Below are 7 crystals that contain carbon. The densities of states near the Fermi level in the table come from rSCAN calculations run in Quantum ESPRESSO 7.5. These runs start from structures that had already been relaxed with r2SCAN. Unlike the other columns, the mean atomic mass comes from the formula, not from the calculations.

| crystal | DOS within 0.2 eV of the Fermi level (states/eV per atom) | mean atomic mass (u) |
|---|---|---|
| TiNbAlC (P-6m2) | 0.323 | 45 |
| Ti2CN (Pmm2) | 0.655 | 30 |
| TaCrAlC (P-3m1) | 0.408 | 68 |
| Cr2AlC (P6_3/mmc) | 0.748 | 36 |
| HfNbCN (P4/mmm) | 0.344 | 74 |
| SiC (NiAs type) | 0.086 | 20 |
| TiTaNb2C4 (P2/m) | 0.337 | 58 |

In this table the mean atomic mass and the density of states near the Fermi level show no clear relation. SiC sits at the low end with a density of states near the Fermi level of 0.086 states/eV per atom, and Cr2AlC at the high end with 0.748 states/eV per atom.